Calculated lattice parameter a, density and band gap of crystals with the fluorite structure

The lattice parameter a, density and band gap of 10 crystals with the fluorite structure were computed with GPAW, using WC, and are shown in the following table. The mean atomic mass in the table is not a result of the calculations. It follows directly from the formula.

| crystal | mean atomic mass (u) | a (Å) | density (g/cm³) | band gap (eV) |
|---|---|---|---|---|
| SnO2 | 50.2 | 5.077 | 7.7 | 0.169 |
| CeO2 | 57.4 | 5.410 | 7.2 | 1.933 |
| PbF2 | 81.7 | 5.878 | 8.0 | 4.248 |
| ZrO2 | 41.1 | 5.056 | 6.3 | 3.343 |
| ZrSe2 | 83.1 | 6.511 | 6.0 | 0.000 |
| LaH2 | 47.0 | 5.596 | 5.3 | 0.000 |
| ZrS2 | 51.8 | 6.190 | 4.4 | 0.000 |
| ScH2 | 15.7 | 4.722 | 3.0 | 0.000 |
| TiO2 | 26.6 | 4.788 | 4.8 | 1.103 |
| CoSi2 | 38.4 | 5.332 | 5.0 | 0.000 |

As a rule, the density is higher where the band gap is larger, though the rule is not strict. Compare TiO2 with ZrSe2. The band gap of TiO2 is larger (1.103 eV against 0.000 eV), while its density is lower (4.8 g/cm³ against 6.0 g/cm³), contrary to the tendency. With WC, calculated band gaps usually come out smaller than the measured values.